**Crystals that contain carbon: Fermi velocity, density of states near the Fermi level and mean nearest-neighbour distance**

This table lists Fermi velocity, density of states near the Fermi level and mean nearest-neighbour distance for 7 crystals that contain carbon, all calculated with PW91 in GPAW.

| crystal | mean Fermi velocity (×10⁵ m/s) | DOS within 0.2 eV of the Fermi level (states/eV per atom) | mean nearest-neighbour distance (Å) |
|---|---|---|---|
| ZrHfCN (P3m1) | 5.089 | 0.32 | 2.31 |
| InC (P6_3/mmc) | 5.938 | 0.45 | 2.23 |
| ZrVC2 (R-3m) | 3.858 | 0.46 | 2.19 |
| NbC (P6_3/mmc) | 5.807 | 0.46 | 2.14 |
| HfC2 (P6/mmm) | 8.768 | 0.28 | 2.07 |
| Si3C (R3m) | 6.299 | 0.18 | 2.03 |
| SiC (Pmma) | 7.439 | 0.24 | 1.76 |

Density of states near the Fermi level and Fermi velocity mostly pull in opposite directions in this table. HfC2 and Si3C don't follow the trend. The density of states near the Fermi level of HfC2 is 0.28 states/eV per atom, that of Si3C 0.18 states/eV per atom, yet HfC2 has the higher Fermi velocity: 8.768 ×10⁵ m/s against 6.299 ×10⁵ m/s.